**Crystals of space group P-4m2 that contain antimony: lattice parameter a and shear modulus**

We report here the lattice parameter a and shear modulus of 10 crystals of space group P-4m2 that contain antimony, as calculated at the PBEsol level in the unnamed code.

| crystal | a (Å) | shear modulus (GPa) |
|---|---|---|
| In2Cu2SnSb | 4.505 | 16.22 |
| AlGaIn2Sb4 | 4.482 | 23.52 |
| GaIn3Sb2As2 | 4.384 | 22.69 |
| In2Ni2SnSb | 4.372 | 36.47 |
| AlGa3Sb4 | 4.336 | 30.81 |
| ZrTiCo2Sb2 | 4.190 | 82.75 |
| Ga2SbAs | 4.164 | 35.40 |
| Hf2AgSb3 | 3.952 | 44.43 |
| Zr2AlSb3 | 3.905 | 69.60 |
| Ta2AgSb3 | 3.830 | 72.00 |

Broadly speaking, the shear modulus and the lattice parameter a move in opposite directions: where the former is higher, the latter is usually smaller. The comparison of ZrTiCo2Sb2 with Hf2AgSb3 runs counter to this trend. Although ZrTiCo2Sb2 has the higher shear modulus of the two (82.75 GPa against 44.43 GPa), its lattice parameter a is larger (4.190 Å against 3.952 Å). Values of the shear modulus range from 16.22 GPa for In2Cu2SnSb to 82.75 GPa for ZrTiCo2Sb2. The mean shear modulus is 24.73 GPa for the 4 crystals that contain indium and 55.83 GPa for those that do not.